The table lists the lattice parameter a and effective hole mass of 6 crystals of space group P2/m that contain sulfur. All values were calculated with r2SCAN+D3(BJ) in the unnamed code.

```
crystal    a (Å)  hole mass (mₑ)
ZrHf2TiS8   8.50             0.7
HfPtS4      5.78             0.7
Sb4Se3S3    6.82             0.4
BiSbSe2S    7.01             0.2
Bi4Te3S3    7.16             0.2
Bi4Te4SeS   7.41             0.2
```

The largest lattice parameter a belongs to ZrHf2TiS8 (8.50 Å). The smallest lattice parameter a belongs to HfPtS4 (5.78 Å). In this table, the effective hole mass says little about the lattice parameter a.